Calculated mean nearest-neighbour distance and surface energy for films that contain sulfur

Calculations with PET-OMat-S+D3(BJ) in UPET 0.3.1 gave the mean nearest-neighbour distance and surface energy listed here. The table holds 11 films that contain sulfur.

```
crystal,crystal structure,film,mean nearest-neighbour distance (Å),surface energy (J/m²)
ZnBeTeS(11-20),R3m,3.9 Å,2.190,0.207
Al2GaInS6(010),Cm,5.5 Å,2.260,0.497
ZnHgS2(11-20),P3m1,7.9 Å,2.351,0.391
Zn3CdSe2S2(11-20),P3m1,10.0 Å,2.382,0.451
Zn5Te3S2(11-20),R3m,4.1 Å,2.400,0.358
InAgS2(110),I-42d,4.1 Å,2.438,0.488
MgCd4TeS4(100),I-4m2,6.4 Å,2.510,0.552
CsGaS2(001),C2/c,11.0 Å,2.562,0.500
CdHgTeS(11-20),R3m,8.7 Å,2.576,0.280
Cd3TeSeS(11-20),P3m1,6.5 Å,2.595,0.427
Cd2HgTe2S(010),Imm2,6.7 Å,2.669,0.378
```

The highest surface energy in the table belongs to MgCd4TeS4(100). The lowest belongs to ZnBeTeS(11-20). Is mean nearest-neighbour distance related to surface energy in this table? Not in any clear way. Split the table in two. The 6 crystals that contain tellurium have a mean surface energy of 0.367 J/m². The rest have a mean of 0.465 J/m².